Using MACE-MPA-0+D3(BJ) in MACE 0.3.16, we calculated the Poisson's ratio, density and volume per atom of 11 crystals that contain oxygen, and the results are collected in the table below. The mean atomic mass needs no calculation of this kind, as it follows from the formula alone.

| crystal | mean atomic mass (u) | Poisson's ratio | density (g/cm³) | volume per atom (Å³) |
|---|---|---|---|---|
| Sr2ZrTiO6 (P4/m) | 41 | 0.2473 | 5.21 | 13.088 |
| Sc2AlInO6 (R3) | 33 | 0.2940 | 4.89 | 11.132 |
| SiGe2SnO8 (Imm2) | 35 | 0.2654 | 5.92 | 9.821 |
| Sr2TaBiO6 (P2_1/c) | 66 | 0.3187 | 7.41 | 14.808 |
| SrLi2TaNbO7 (I4mm) | 41 | 0.2453 | 5.60 | 12.053 |
| KLaZr2O6 (Pmm2) | 46 | 0.2916 | 5.24 | 14.466 |
| LuBiS2O (P4/nmm) | 93 | 0.3436 | 7.49 | 20.576 |
| ZnSn3O4 (Pmm2) | 61 | 0.3219 | 5.60 | 17.985 |
| MgZn2Sn3O6 (Pm) | 51 | 0.3331 | 5.54 | 15.176 |
| Y3AlO6 (Cm) | 39 | 0.2704 | 4.54 | 14.254 |
| HfSiGeSnO8 (Pm) | 44 | 0.2736 | 6.91 | 10.527 |

LuBiS2O has the highest Poisson's ratio in the table, 0.3436, and SrLi2TaNbO7 the lowest Poisson's ratio, 0.2453. A higher Poisson's ratio tends to go with a larger volume per atom in this table. One pair that breaks the pattern is Sc2AlInO6 and Y3AlO6. Although Sc2AlInO6 has a higher Poisson's ratio (0.2940, compared with 0.2704 for Y3AlO6), its volume per atom is smaller (11.132 Å³, compared with 14.254 Å³).